Computed densities of states near the Fermi level for a set of crystals that contain bismuth

For 11 crystals that contain bismuth, the densities of states near the Fermi level were computed with r2SCAN+D3(BJ). The program used was VASP. The table summarises the results. Before these calculations were made, the structures were relaxed with PBE. The mean atomic mass is included for comparison. It is fixed by the formula and is not a computed result.

```
crystal             DOS within 0.2 eV of the Fermi level (states/eV per atom)  mean atomic mass (u)
SnBi4 (I4/mmm)                                                           0.59                 190.9
BaLaBi2Sb2 (Cm)                                                          0.56                 156.3
Bi4P (I4/mmm)                                                            0.56                 173.4
GeBi4 (I4/mmm)                                                           0.56                 181.7
Ba4BiSb (I4mm)                                                           0.49                 146.7
BaCaBi2Sb2 (Cm)                                                          0.45                 139.8
BaMgBi2Sb2 (Cm)                                                          0.37                 137.2
InBi (P4/nmm)                                                            0.27                 161.9
Mg3BiAs (Cmme)                                                           0.23                  71.4
Ca2CuBiO4 (P4/mmm)                                                       0.20                  52.1
GaInBi2 (R3m)                                                            0.10                 150.6
```

Among these crystals, the density of states near the Fermi level is highest for SnBi4 and lowest for GaInBi2, with values of 0.59 states/eV per atom and 0.10 states/eV per atom respectively. When we compare density of states near the Fermi level and mean atomic mass, we find that the two tend to rise together: a higher density of states near the Fermi level mostly goes with a higher mean atomic mass. The tendency does not hold for every pair. Compare Ba4BiSb and InBi: Ba4BiSb has the higher density of states near the Fermi level (0.49 states/eV per atom against 0.27 states/eV per atom), while its mean atomic mass is lower (146.7 u against 161.9 u).